In this exercise we work with 7 crystals of space group Pm-3m, whose density of states near the Fermi level, volume per atom and density were computed at the PBE+rVV10L level in VASP 6.6.1. The mean atomic mass is not a calculated result: it follows directly from the formula.

\begin{tabular}{lrrrr}
\hline
crystal & DOS within 0.2 eV of the Fermi level (states/eV per atom) & volume per atom (Å³) & density (g/cm³) & mean atomic mass (u) \\
\hline
ZrRu3C & 0.306 & 13.57 & 9.94 & 81.29 \\
InNi3N & 0.380 & 11.53 & 8.78 & 60.98 \\
As & 0.435 & 20.14 & 6.18 & 74.92 \\
Ge & 0.481 & 19.87 & 6.07 & 72.63 \\
Ti3InN4 & 0.492 & 10.46 & 6.24 & 39.31 \\
CdNi3N & 0.685 & 11.37 & 8.84 & 60.50 \\
Mn3RhN & 1.369 & 10.49 & 8.92 & 56.35 \\
\hline
\end{tabular}

Next, set mean atomic mass against density of states near the Fermi level. On the whole, the crystals with a higher mean atomic mass are those with a lower density of states near the Fermi level. As runs against this trend. Its mean atomic mass is higher than that of InNi3N (74.92 u against 60.98 u), yet its density of states near the Fermi level is higher (0.435 states/eV per atom against 0.380 states/eV per atom). Reading down the column, Mn3RhN has the highest density of states near the Fermi level, 1.369 states/eV per atom, and ZrRu3C the lowest, 0.306 states/eV per atom.